Each row of the table below is one of 11 crystals of space group I4/m. The columns give the elastic constant C13, volume per atom and density of states near the Fermi level, which we calculated with PBEsol in the unnamed code.

```
crystal   C13 (GPa)  volume per atom (Å³)  DOS within 0.2 eV of the Fermi level (states/eV per atom)
Zr5Se4           60                  21.4                                                       0.64
HfTi4N4         143                  10.7                                                       0.47
Ti5Se4           56                  17.5                                                       0.72
Hf5Se4           76                  20.5                                                       0.46
Ru4W            260                  13.8                                                       1.01
ZrTi4N5         132                   9.9                                                       0.43
Nb5CN4          154                  10.6                                                       0.39
Nb5Se4           82                  18.4                                                       0.53
Sc5As4Se         31                  19.8                                                       0.22
Sc5GeTe4         23                  23.7                                                       0.62
Pt4Mo           234                  14.9                                                       0.91
```

Of all the crystals, Ru4W had the highest elastic constant C13 (260 GPa), while Sc5GeTe4 had the lowest (23 GPa). The volume per atom and the elastic constant C13 tended to move in opposite directions. Crystals whose volume per atom was larger mostly had an elastic constant C13 that was lower. Not all crystals followed this. Compared with ZrTi4N5, Ru4W had a larger volume per atom, 13.8 Å³ against 9.9 Å³, and still a higher elastic constant C13, 260 GPa against 132 GPa. Likewise, Zr5Se4 had a larger volume per atom than Sc5As4Se (21.4 Å³ versus 19.8 Å³). Its elastic constant C13, however, was higher: we obtained 60 GPa for Zr5Se4 and 31 GPa for Sc5As4Se. It was also useful to average by group. For the 5 crystals that contain selenium, the mean elastic constant C13 came to 61 GPa, compared with 158 GPa for the remaining crystals.